The table below lists the maximum zone-centre phonon frequency without LO shift and density of states near the Fermi level of 10 crystals of space group R-3m, calculated with r2SCAN in VASP.

| crystal | max. phonon at Γ, no LO shift (cm⁻¹) | DOS within 0.2 eV of the Fermi level (states/eV per atom) |
|---|---|---|
| Rh | 229.4 | 1.5 |
| PtIr | 199.1 | 1.3 |
| MgTi | 275.0 | 0.8 |
| Ta2Al3Co | 556.7 | 0.7 |
| NiPdO2 | 632.2 | 0.6 |
| MgHf | 236.5 | 0.6 |
| Si3Sn | 499.5 | 0.5 |
| Rh3Si2Se2 | 326.3 | 0.4 |
| CdSiN2 | 1245.6 | 0.2 |
| BaZrN2 | 578.7 | 0.1 |

The maximum zone-centre phonon frequency without LO shift ranges from 199.1 cm⁻¹ for PtIr to 1245.6 cm⁻¹ for CdSiN2. As a tendency, a crystal with a higher maximum zone-centre phonon frequency without LO shift has a lower density of states near the Fermi level. One exception is NiPdO2, whose maximum zone-centre phonon frequency without LO shift of 632.2 cm⁻¹ is higher than the 326.3 cm⁻¹ of Rh3Si2Se2, whilst its density of states near the Fermi level, 0.6 states/eV per atom, is higher than 0.4 states/eV per atom. The 3 crystals that contain silicon have a mean maximum zone-centre phonon frequency without LO shift of 690.5 cm⁻¹, the others one of 386.8 cm⁻¹.